For this table I ran UPET with PET-OMat-S+D3(BJ) on 7 crystals of space group I4/mmm and took their minimum optical phonon frequency and maximum zone-centre phonon frequency without LO shift from the output.

```
crystal	min. optical phonon at Γ (cm⁻¹)	max. phonon at Γ, no LO shift (cm⁻¹)
Sc4InN5	109.6	634
Sc2AlN3	120.2	731
Hf4P4C	19.2	411
Mg4ZnO5	130.6	635
HgF	39.9	327
Bi2SeO2	60.6	436
Na2La2BiCl5	-35.8	257
```

Sc2AlN3 comes out on top in maximum zone-centre phonon frequency without LO shift at 731 cm⁻¹, while Na2La2BiCl5 sits at the bottom with 257 cm⁻¹. As far as I can see, minimum optical phonon frequency and maximum zone-centre phonon frequency without LO shift tend to rise together here. Compare Mg4ZnO5 with Sc2AlN3. The minimum optical phonon frequency of Mg4ZnO5 is 130.6 cm⁻¹, that of Sc2AlN3 120.2 cm⁻¹, but the maximum zone-centre phonon frequency without LO shift of Mg4ZnO5, 635 cm⁻¹, is lower than that of Sc2AlN3, 731 cm⁻¹. A quick word on the phonon frequencies in the table: where a value is negative, it stands for an imaginary frequency, and that tells us the structure isn't stable as it stands.